The following 10 crystals that contain molybdenum were calculated with HSE06 in VASP 6.6.1, and the table gives their band gaps. Structures were taken from a prior relaxation with r2SCAN+D3(BJ). Mean atomic masses follow from the formula of each crystal and are not results of the calculations.

| crystal | mean atomic mass (u) | band gap (eV) |
|---|---|---|
| TaMo3Se3S5 (P3m1) | 72 | 0.00 |
| WMo3Se4S4 (R3m) | 76 | 1.39 |
| Mo2Se3S (Imm2) | 77 | 1.23 |
| WMoSeS3 (P3m1) | 76 | 1.11 |
| WMoSe4 (Cm) | 99 | 1.45 |
| Mo4Se5S3 (Cm) | 73 | 1.41 |
| MoTe2 (P2_1/m) | 117 | 0.00 |
| MoTeS (R3m) | 85 | 0.94 |
| MoTeS (P6_3mc) | 85 | 0.93 |
| MoS2 (P2_1/m) | 53 | 0.00 |

With almost equal mean atomic masses, 72 u for TaMo3Se3S5 and 73 u for Mo4Se5S3, the two crystals differ clearly in band gap, at 0.00 eV and 1.41 eV. The mean atomic mass and the band gap show no consistent trend with respect to each other here.